### Table of effective electron mass and band gap: crystals of space group Pm

For 10 crystals of space group Pm, effective electron mass and band gap were calculated with PBEsol in Quantum ESPRESSO, and the table gives the results. The mean atomic masses are fixed by the formulas and were not calculated.

| crystal | electron mass (mₑ) | mean atomic mass (u) | band gap (eV) |
|---|---|---|---|
| Al2GaIn2As5 | 0.04 | 72.79 | 0.36 |
| ZnCd2Te3 | 0.06 | 112.17 | 0.72 |
| Zn8Cd2TeSeS8 | 0.14 | 60.55 | 0.56 |
| MgZn2GaInO6 | 0.20 | 39.60 | 0.92 |
| ScAl2GaO6 | 0.41 | 26.46 | 3.43 |
| Si4GePbN8 | 0.52 | 36.02 | 1.45 |
| Sc2GaBN4 | 0.79 | 28.31 | 1.81 |
| ScAl3B4N8 | 1.22 | 17.57 | 2.26 |
| K2PNO6 | 1.72 | 21.92 | 3.04 |
| Y2Ti4AgAuO12 | 6.03 | 43.31 | 1.46 |

Broadly, band gap falls as mean atomic mass rises. An exception is ScAl2GaO6. Its mean atomic mass, 26.46 u, is higher than that of ScAl3B4N8, 17.57 u, but its band gap, 3.43 eV, is larger than the 2.26 eV of ScAl3B4N8. The band gap is largest for ScAl2GaO6 and smallest for Al2GaIn2As5. The 3 crystals that contain scandium have a mean band gap of 2.50 eV, the others one of 1.22 eV.